We calculated the band gaps of 13 crystals of space group Pm that contain nitrogen with PBE, using GPAW. The results are shown in the table below. We should keep in mind that the mean atomic mass is not a calculated result. It is simply read off from the formula. It is good to know that PBE tends to give band gaps smaller than those found by measurement.

```
crystal       band gap (eV)  mean atomic mass (u)
MgPd3N3F3             0.000                  44.3
Hf4Ti2C3N3            0.000                  74.0
In4SbAs2N             0.000                  93.1
HfTiMoN3              0.000                  60.7
GeSn5N8               0.167                  55.6
HfGe2N4               1.189                  54.3
Hf5GeN8               1.204                  76.9
SiGe3Sn2N8            1.206                  42.5
Ti3Si3N8              1.774                  24.3
Zr3Si3N8              1.943                  33.6
Zr2HfSi2GeN8          2.057                  43.0
Hf3Si3N8              2.228                  52.3
ZrSi3Ge2N8            2.305                  30.9
```

Consider the series Ti3Si3N8 1.774 eV, Zr3Si3N8 1.943 eV, Hf3Si3N8 2.228 eV. Only one element changes here, each time to the next one down the same group, and the band gap goes up at each step. Comparing any two crystals in the table, the one with the higher mean atomic mass will usually have the smaller band gap. This is a general pattern rather than a rule without exceptions.

Hf5GeN8 does not follow this pattern. Its mean atomic mass of 76.9 u is higher than the 44.3 u of MgPd3N3F3, yet its band gap, 1.204 eV, is larger than that of MgPd3N3F3 (0.000 eV). If we pick out the 6 crystals that contain silicon, their mean band gap comes to 1.919 eV. The others have a mean band gap of 0.366 eV.